### Computed electron affinity, ionisation energy and minimum direct gap for films with (010) faces

For 16 films with (010) faces, the table lists electron affinity, ionisation energy and minimum direct gap. These are calculated values, obtained with HSE06@PBE in GPAW. These calculations start from structures relaxed earlier with PBE.

| crystal | crystal structure | film | electron affinity (eV) | ionisation energy (eV) | minimum direct gap (eV) |
|---|---|---|---|---|---|
| Si2Ge3Sn(010) | Imm2 | 6.1 Å, H-capped | 3.16 | 4.625 | 1.65 |
| LiSbSe2(010) | P2_1/m | 14.4 Å | 4.48 | 5.133 | 0.66 |
| MgSiSb2(010) | Pna2_1 | 9.0 Å | 3.93 | 5.236 | 1.49 |
| SnPb2S3(010) | P2_1/m | 4.2 Å | 3.04 | 5.275 | 2.34 |
| Ga4As3P(010) | Cm | 8.0 Å | 3.69 | 5.434 | 1.95 |
| Al4SbAsP2(010) | Cm | 8.1 Å | 3.94 | 5.716 | 1.99 |
| Li2ZrO3(010) | C2/c | 4.5 Å | 2.22 | 5.858 | 3.64 |
| RbAlO2(010) | Pna2_1 | 8.0 Å | 1.54 | 5.881 | 4.34 |
| Al2InP3(010) | Imm2 | 12.0 Å | 4.18 | 5.967 | 2.47 |
| BaAg2SnSe4(010) | I222 | 7.7 Å | 3.90 | 6.334 | 2.44 |
| Li2AlGaO4(010) | C2/m | 4.3 Å | 3.10 | 6.669 | 3.57 |
| Si2N2O(010) | Cmc2_1 | 11.1 Å | 2.99 | 7.522 | 4.65 |
| AlInO3(010) | Cc | 9.2 Å | 4.25 | 7.932 | 3.69 |
| ZrO2(010) | Pca2_1 | 5.1 Å | 3.37 | 8.392 | 5.09 |
| SnSiO4(010) | Cmmm | 13.0 Å | 5.55 | 8.619 | 3.15 |
| CaMgF4(010) | Cmmm | 10.7 Å | 2.04 | 9.828 | 7.85 |

The minimum direct gap ranges from 0.66 eV for LiSbSe2(010) up to 7.85 eV for CaMgF4(010). The table suggests that the minimum direct gap tends to be larger in crystals whose ionisation energy is higher, at least as a rule. SnSiO4(010) goes against this: its ionisation energy is higher than that of RbAlO2(010) (8.619 eV against 5.881 eV), yet its minimum direct gap is smaller (3.15 eV against 4.34 eV). The mean minimum direct gap is 1.38 eV for the 3 crystals that contain antimony and 3.60 eV for all the others.